The table lists the band gap, effective hole mass and effective electron mass of 9 crystals that contain zirconium, calculated with r2SCAN in the unnamed code. These calculations use structures previously relaxed with PBE. Such calculations leave open whether all of these crystals can be made. Several exist only on paper.

| crystal | band gap (eV) | hole mass (mₑ) | electron mass (mₑ) |
|---|---|---|---|
| Zr2HfGeS8 (Pmm2) | 0.42 | 0.515 | 0.41 |
| ZrTi2Pb3O9 (P4mm) | 2.20 | 0.631 | 1.03 |
| Zr3Sn3N8 (Imm2) | 1.29 | 0.744 | 0.23 |
| Sr2ZrSnO6 (P4/mmm) | 3.06 | 1.419 | 0.33 |
| Ba2ZrSnO6 (P4/mmm) | 2.67 | 1.447 | 0.32 |
| ZrTiN2O (Cc) | 1.97 | 1.497 | 1.34 |
| Zr2HfSiO8 (Cmmm) | 3.02 | 2.289 | 0.83 |
| Sr2ZrHfO6 (I4/m) | 4.38 | 2.314 | 0.68 |
| ZrHfGe2O8 (Cm) | 4.00 | 3.405 | 0.61 |

Of all entries, ZrHfGe2O8 has the largest effective hole mass (3.405 mₑ) and Zr2HfGeS8 the smallest (0.515 mₑ). In most cases, the crystals with the larger effective hole mass also have the larger band gap. Compare ZrTiN2O with Sr2ZrSnO6: effective hole mass 1.497 mₑ against 1.419 mₑ, band gap 1.97 eV against 3.06 eV. The effective hole mass of ZrTiN2O is larger, and still its band gap is smaller. For the 4 crystals that contain hafnium, the mean effective hole mass is 2.131 mₑ. For the rest it is 1.148 mₑ.